Here the density, formation energy and mean nearest-neighbour distance of 15 crystals of space group C2/m are shown. Each value was calculated in VASP, with r2SCAN as the method.

```
crystal	density (g/cm³)	formation energy (eV/atom)	mean nearest-neighbour distance (Å)
Ta10NbV	15.24	0.0245	2.8105
Ta5NbRu6	14.01	-0.3446	2.7030
ZrHf2C3	10.59	-1.1419	2.3199
Ta8Ag2O21	9.44	-2.8104	1.9848
ZrHfTiN3	8.98	-1.8891	2.1953
Zr4TeSeN4	6.48	-1.7977	2.3220
TiRu3O8	6.32	-1.6962	1.9404
Ge3SnTe4	6.27	-0.0570	2.9756
Sn3Te2Se	6.25	-0.3014	3.0733
Ti5MoC6	5.56	-0.9045	2.1580
La2AlCu3O6	5.49	-2.3616	1.9298
Ga2PN	4.90	-0.2484	1.9006
SiGe4	4.76	0.0069	2.4143
Mg2P2O7	3.18	-2.8306	1.6187
CaV2O6	3.09	-2.8433	1.7809
```

The highest formation energy in the table is found for Ta10NbV (0.0245 eV/atom), and the lowest formation energy for CaV2O6 (-2.8433 eV/atom). A larger mean nearest-neighbour distance mostly goes with a higher formation energy in this table, but not in every case. Not all crystals follow the trend, as Zr4TeSeN4 and Ga2PN show. The mean nearest-neighbour distance is larger for Zr4TeSeN4 (2.3220 Å versus 1.9006 Å), but the formation energy of Zr4TeSeN4, -1.7977 eV/atom, is lower than that of Ga2PN, -0.2484 eV/atom. The mean nearest-neighbour distance of La2AlCu3O6 (1.9298 Å) is close to that of Ga2PN (1.9006 Å). Their formation energy, however, differs clearly, with -2.3616 eV/atom for La2AlCu3O6 against -0.2484 eV/atom for Ga2PN. For the 5 crystals that contain oxygen, the formation energy averages -2.5084 eV/atom. The remaining crystals average -0.6653 eV/atom.